### Crystals of space group I4/mmm: calculated minimum optical phonon frequency, volume per atom and maximum zone-centre phonon frequency without LO shift

This table gives the minimum optical phonon frequency, volume per atom and maximum zone-centre phonon frequency without LO shift for 10 crystals of space group I4/mmm. The values come from calculations with SevenNet-l3i5, done in SevenNet.

```json
[
  {"crystal": "Zr2GeO6", "min. optical phonon at Γ (cm⁻¹)": -212.2, "volume per atom (Å³)": 10.8, "max. phonon at Γ, no LO shift (cm⁻¹)": 659.7},
  {"crystal": "LaMg2PO2", "min. optical phonon at Γ (cm⁻¹)": -131.9, "volume per atom (Å³)": 16.7, "max. phonon at Γ, no LO shift (cm⁻¹)": 389.9},
  {"crystal": "Tl2CuPb2O6", "min. optical phonon at Γ (cm⁻¹)": -93.6, "volume per atom (Å³)": 15.5, "max. phonon at Γ, no LO shift (cm⁻¹)": 610.6},
  {"crystal": "Mg2InPO2", "min. optical phonon at Γ (cm⁻¹)": -92.9, "volume per atom (Å³)": 14.9, "max. phonon at Γ, no LO shift (cm⁻¹)": 524.3},
  {"crystal": "Na2SrTa2Te7", "min. optical phonon at Γ (cm⁻¹)": -50.5, "volume per atom (Å³)": 34.9, "max. phonon at Γ, no LO shift (cm⁻¹)": 172.4},
  {"crystal": "AlNi2Se2", "min. optical phonon at Γ (cm⁻¹)": -49.2, "volume per atom (Å³)": 17.0, "max. phonon at Γ, no LO shift (cm⁻¹)": 223.8},
  {"crystal": "CaPd2As2", "min. optical phonon at Γ (cm⁻¹)": 14.6, "volume per atom (Å³)": 19.5, "max. phonon at Γ, no LO shift (cm⁻¹)": 237.8},
  {"crystal": "Pd2BC2", "min. optical phonon at Γ (cm⁻¹)": 29.4, "volume per atom (Å³)": 11.0, "max. phonon at Γ, no LO shift (cm⁻¹)": 1331.1},
  {"crystal": "LiTlAg2", "min. optical phonon at Γ (cm⁻¹)": 62.0, "volume per atom (Å³)": 19.1, "max. phonon at Γ, no LO shift (cm⁻¹)": 257.1},
  {"crystal": "TaGe2", "min. optical phonon at Γ (cm⁻¹)": 120.0, "volume per atom (Å³)": 16.7, "max. phonon at Γ, no LO shift (cm⁻¹)": 212.3}
]
```

As a tendency, the volume per atom is smaller in crystals whose maximum zone-centre phonon frequency without LO shift is higher. This does not hold for every pair. Compare LiTlAg2 with TaGe2. The maximum zone-centre phonon frequency without LO shift is higher for LiTlAg2 (257.1 cm⁻¹) than for TaGe2 (212.3 cm⁻¹). Still, the volume per atom of LiTlAg2 is larger, at 19.1 Å³ against 16.7 Å³. At the top of the range in volume per atom stands Na2SrTa2Te7, with 34.9 Å³. At the bottom stands Zr2GeO6, with 10.8 Å³.

Imaginary phonon frequencies are written here with a negative sign. Their presence means that this form of the structure is not stable.